**Minimum direct gaps computed for a set of crystals that contain bromine**

We ran LDA calculations in Elk on 6 crystals that contain bromine and collected their minimum direct gaps in the table below. Before these calculations, all structures had been relaxed with PBE+D3(BJ). No calculation is needed for the mean atomic mass: it follows from the chemical formula.

| crystal | minimum direct gap (eV) | mean atomic mass (u) |
|---|---|---|
| Ca2BrCl3 (P3m1) | 4.86 | 44.40 |
| MgBr2 (CdI2 type) | 4.03 | 61.37 |
| CaCdBr4 (P2/m) | 2.73 | 78.68 |
| SbBr3 (R-3) | 2.19 | 90.37 |
| AgSbBr4 (P3m1) | 1.14 | 91.54 |
| CuAgBr2 (P-4m2) | 0.54 | 82.81 |

The largest minimum direct gap belongs to Ca2BrCl3, with 4.86 eV, and the smallest minimum direct gap to CuAgBr2, with 0.54 eV. On the whole, the minimum direct gap goes down as the mean atomic mass goes up. Expect some exceptions. For SbBr3 and CuAgBr2 the rule breaks down. The mean atomic mass is 90.37 u for SbBr3 and 82.81 u for CuAgBr2, while the minimum direct gap is 2.19 eV for SbBr3 and 0.54 eV for CuAgBr2, so the minimum direct gap of SbBr3 is larger.